# Results for crystals of space group P4/mmm that contain ruthenium: Drude plasma energy, elastic constant C11 and elastic constant C13

The values in this table come from r2SCAN calculations in the unnamed code and cover the Drude plasma energy, elastic constant C11 and elastic constant C13 of 9 crystals of space group P4/mmm that contain ruthenium.

| crystal | Drude plasma energy (eV) | C11 (GPa) | C13 (GPa) |
|---|---|---|---|
| IrRu | 10.120 | 720.9 | 234.46 |
| Ru2SiGe | 5.882 | 487.4 | 144.57 |
| TaNbRu2 | 5.602 | 437.4 | 181.97 |
| TaNb2Ru3 | 5.344 | 366.0 | 202.57 |
| Al2NiRu | 5.015 | 314.6 | 121.68 |
| TaAl2Ru3 | 4.949 | 442.0 | 137.75 |
| Nb2CuRu | 4.760 | 264.1 | 188.10 |
| Ti2TaRu3 | 4.086 | 412.6 | 156.20 |
| TiTa3Ru2 | 3.592 | 309.6 | 175.59 |

TiTa3Ru2 marks the lower end of the Drude plasma energy values with 3.592 eV, and IrRu the upper end with 10.120 eV. Crystals with a higher elastic constant C11 mostly have a higher Drude plasma energy as well. Counter to this tendency, the Drude plasma energy of TaAl2Ru3 (4.949 eV) is lower than that of TaNb2Ru3 (5.344 eV), even though the elastic constant C11 of TaAl2Ru3 is higher (442.0 GPa vs 366.0 GPa). A further exception is Ti2TaRu3. Compared with Al2NiRu, it shows a higher elastic constant C11 (412.6 GPa versus 314.6 GPa) but a Drude plasma energy that is lower (4.086 eV versus 5.015 eV). The 5 crystals that contain tantalum have a mean Drude plasma energy of 4.715 eV, the others a mean of 6.444 eV.